This memo reports change in volume per atom, density of states near the Fermi level and distance to the site's neighbours for 10 point defects in crystals that contain carbon. All values come from PBEsol calculations in the unnamed code.

```
crystal     crystal structure                                         defect  change in volume (%)  DOS within 0.4 eV of the Fermi level (states/eV per atom)  mean distance to neighbours (Å)
V2W2MoC3N2                 Cm                                        16.7% S                   4.2                                                      0.242                            2.263
Si5Ge4C                   R3m                     Bi-doped, cell of 30 atoms                   3.2                                                      0.137                            2.661
GaMo2C               P6_3/mmc                     Cd-doped, cell of 32 atoms                   0.9                                                      0.572                            2.936
VMoC                    I-4m2                                          25% W                   0.1                                                      0.711                            2.055
GeSn2C                  P-4m2                     In-doped, cell of 32 atoms                  −0.3                                                      0.232                            2.446
Ta4NbC4                  I4/m                      N-doped, cell of 36 atoms                  −0.3                                                      0.346                            2.207
Ti2CN                    R-3m                                          25% O                  −0.5                                                      0.337                            2.175
Nb2C                CdI2 type  25% N, −1% biaxial strain in the (0001) plane                  −0.6                                                      0.444                            2.163
Si2GeSnC2                Imm2                      B-doped, cell of 30 atoms                  −1.3                                                      0.195                            1.601
TaSi4C5                  Imm2                                          25% P                  −2.1                                                      0.235                            1.817
```

The change in volume per atom ranges from −2.1 % for TaSi4C5 with 25% P up to 4.2 % for V2W2MoC3N2 with 16.7% S. The distance to the site's neighbours and the change in volume per atom mostly increase together across the table. The trend fails for Cd-doped GaMo2C against V2W2MoC3N2 with 16.7% S: Cd-doped GaMo2C leads in distance to the site's neighbours (2.936 Å against 2.263 Å), but its change in volume per atom is smaller (0.9 % against 4.2 %). Crystals that contain molybdenum, 3 in all, average 1.7 % in change in volume per atom, against −0.3 % for the remainder.